### Comparing crystals of four elements by volume per atom and minimum optical phonon frequency

Below you will find 9 crystals of four elements. Their volume per atom and minimum optical phonon frequency were calculated with SevenNet-0+D3(BJ), and SevenNet was the program used. Only the mean atomic mass is not calculated here. It is simply derived from the formula of each crystal.

| crystal | structure | volume per atom (Å³) | mean atomic mass (u) | min. optical phonon at Γ (cm⁻¹) |
|---|---|---|---|---|
| CsLiBi2O6 | R32 | 14.895 | 65.4 | −211.1 |
| Li6LaYSb4 | P2/m | 21.128 | 63.0 | 46.8 |
| Be2HgSeS2 | Imm2 | 17.852 | 60.3 | 56.5 |
| BiSbTeSe2 | C2/m | 28.937 | 123.3 | 30.0 |
| La2InFeO6 | R-3 | 13.242 | 54.4 | 33.3 |
| GdAl2GaO6 | Cm | 11.353 | 37.7 | 75.0 |
| Ti2SiGeO8 | Imm2 | 9.595 | 27.0 | 119.7 |
| CaLa2ZrO6 | P2_1/c | 14.501 | 50.5 | 17.4 |
| Ba2HfTiO6 | Fm-3m | 13.687 | 59.7 | 116.0 |

A quick scan shows that the volume per atom ranges from 9.595 Å³ for Ti2SiGeO8 up to 28.937 Å³ for BiSbTeSe2. One trend stands out: when the mean atomic mass is higher, the volume per atom is in most cases larger too.

Not every pair follows it. Compare CsLiBi2O6 and Li6LaYSb4: the mean atomic mass of CsLiBi2O6 is 65.4 u, that of Li6LaYSb4 is 63.0 u, but for the volume per atom we find 14.895 Å³ for CsLiBi2O6 and 21.128 Å³ for Li6LaYSb4, so the volume per atom of CsLiBi2O6 is smaller. The 6 crystals that contain oxygen have a mean volume per atom of 12.879 Å³. For the others, the mean is 22.639 Å³. In this table, a negative phonon frequency stands for an imaginary frequency. An imaginary frequency tells us that the structure is not stable in this form.